A survey of electron affinity, ionisation energy and minimum direct gap in films that contain aluminium

Calculations with r2SCAN in VASP supplied the electron affinity, ionisation energy and minimum direct gap for the 9 films that contain aluminium listed here. Before these calculations, the structures were relaxed with a different method, PBE.

```
crystal,crystal structure,film,electron affinity (eV),ionisation energy (eV),minimum direct gap (eV)
Al3GaPN3(11-20),P3m1,6.6 Å,3.6,5.1,1.5
TaAlO4(001),C2/m,12.4 Å,2.8,7.2,4.4
GaAlN2(11-20),–,"8 Å, Ga at the surface",3.5,5.9,2.5
Al2AsP(11-20),P3m1,11.9 Å,3.8,5.8,2.0
AlInSbP(11-20),P3m1,4.3 Å,3.6,5.6,2.1
AlGaO3(0001),R-3,17.9 Å,2.7,6.9,4.2
Al4GaP5(100),I-4m2,7.8 Å,4.3,6.0,2.0
Al5As2P3(11-20),R3m,7.9 Å,4.3,5.9,1.8
GaAlSb2(11-20),R3m,8.8 Å,4.0,4.9,1.2
```

A higher ionisation energy usually goes along with a larger minimum direct gap, although the pattern is not strict. The trend fails for Al5As2P3(11-20) against AlInSbP(11-20): Al5As2P3(11-20) leads in ionisation energy (5.9 eV against 5.6 eV), but its minimum direct gap is smaller (1.8 eV against 2.1 eV). The highest ionisation energy in the table belongs to TaAlO4(001) (7.2 eV), the lowest to GaAlSb2(11-20) (4.9 eV).